**Effective electron mass and minimum direct gap of crystals that contain aluminium**

What follows are the calculated effective electron mass and minimum direct gap of 11 crystals that contain aluminium. The method was GLLB-SC, and the program was GPAW 26.7.0. A separate method, PBE, was used to relax the structures first. The mean atomic mass comes from the formula alone, not from the calculations.

```
crystal,structure,electron mass (mₑ),mean atomic mass (u),minimum direct gap (eV)
AlGa4As5,Cm,0.047,68,0.967
AlInCu2Se4,P-3m1,0.154,73,1.584
Al4C3,R-3m,0.381,21,3.337
AlGaIn2O6,R3,0.280,42,4.038
Al2GaPN2,P2_1,0.263,30,4.207
AlBiO3,R3m,0.373,57,5.086
Al5GaN6,P3m1,0.315,24,5.227
ScAl2N3,Cm,0.335,23,5.856
Al5BN6,P3m1,0.348,19,5.988
AlGaO3,R3c,0.369,29,6.122
Li2AlGaO4,C2/m,0.516,22,7.497
```

As a rule, the mean atomic mass is lower where the effective electron mass is larger. Compare AlBiO3 with Al5GaN6. The effective electron mass is 0.373 mₑ for AlBiO3 and 0.315 mₑ for Al5GaN6. The mean atomic mass is 57 u for AlBiO3 and 24 u for Al5GaN6. So AlBiO3 has the larger effective electron mass but the higher mean atomic mass.

AlGaO3 and ScAl2N3 also go against the trend. AlGaO3 has the larger effective electron mass, at 0.369 mₑ against 0.335 mₑ. Yet its mean atomic mass of 29 u is higher than the 23 u of ScAl2N3. Split the table in two. The 4 crystals that contain oxygen average 0.385 mₑ in effective electron mass, and the remaining ones average 0.263 mₑ.